**Table: band gaps, crystals of space group Cc that contain sulfur**

Calculated band gaps for 6 crystals of space group Cc that contain sulfur (LDA, GPAW). These calculations use geometries relaxed earlier with PBEsol. The mean atomic mass needs no calculation beyond the formula.

```
crystal      mean atomic mass (u)  band gap (eV)
Al2S3                       30.03            2.7
Ga2S3                       47.13            1.7
In2S3                       65.16            1.4
MgAg2GeTeS3                 67.06            0.6
GaAuS3                      72.57            0.2
BiSbS3                      85.38            0.4
```

On the whole, crystals with a larger band gap have a lower mean atomic mass, though not without exception. The trend fails for BiSbS3 and GaAuS3. Although the band gap of BiSbS3 is larger (0.4 eV, against 0.2 eV), its mean atomic mass is higher, at 85.38 u against 72.57 u. The band gap goes down steadily as one element is swapped for the next down its group (Al2S3 2.7 eV, Ga2S3 1.7 eV, In2S3 1.4 eV). Of all entries, Al2S3 shows the largest band gap (2.7 eV) and GaAuS3 the smallest (0.2 eV).